# Computed phonon-limited resistivity at 300 K, transverse speed of sound and density of states near the Fermi level of selected crystals that contain silver

The following entries cover 11 crystals that contain silver. Their phonon-limited resistivity at 300 K, transverse speed of sound and density of states near the Fermi level are calculated values, obtained with PBEsol in the unnamed plane-wave code.

| crystal | resistivity from phonons at 300 K (μΩ cm) | transverse speed of sound (km/s) | DOS within 0.2 eV of the Fermi level (states/eV per atom) |
|---|---|---|---|
| InAgAu2 (I-4m2) | 7.98 | 1.36 | 0.292 |
| Ag3Pt (I4/mmm) | 2.49 | 1.81 | 0.300 |
| Al3Ag (I4/mmm) | 6.38 | 2.32 | 0.329 |
| AgAuSn2 (P-3m1) | 11.08 | 1.48 | 0.354 |
| GaCuAg (P3m1) | 8.56 | 1.75 | 0.303 |
| TiAlAg2 (P4mm) | 17.09 | 2.54 | 0.618 |
| TiCu2Ag (I-4m2) | 33.54 | 2.28 | 0.822 |
| AgAuPd2Sn2 (P-3m1) | 22.92 | 1.46 | 0.280 |
| LiAgGe (P6_3/mmc) | 21.36 | 1.85 | 0.295 |
| TiGa2Ag (I-4m2) | 32.17 | 2.44 | 0.686 |
| NiAgIr2 (P4/mmm) | 14.06 | 2.40 | 1.403 |

In this table the highest density of states near the Fermi level belongs to NiAgIr2 (1.403 states/eV per atom) and the lowest to AgAuPd2Sn2 (0.280 states/eV per atom). As a rule, though not without exceptions, the crystals whose density of states near the Fermi level is higher also have the higher transverse speed of sound. Compared with LiAgGe, AgAuSn2 has the higher density of states near the Fermi level (0.354 states/eV per atom against 0.295 states/eV per atom) and yet the lower transverse speed of sound (1.48 km/s against 1.85 km/s). The densities of states near the Fermi level of InAgAu2 and LiAgGe, 0.292 states/eV per atom and 0.295 states/eV per atom, are nearly equal, whereas their transverse speeds of sound, 1.36 km/s and 1.85 km/s, are distinctly apart.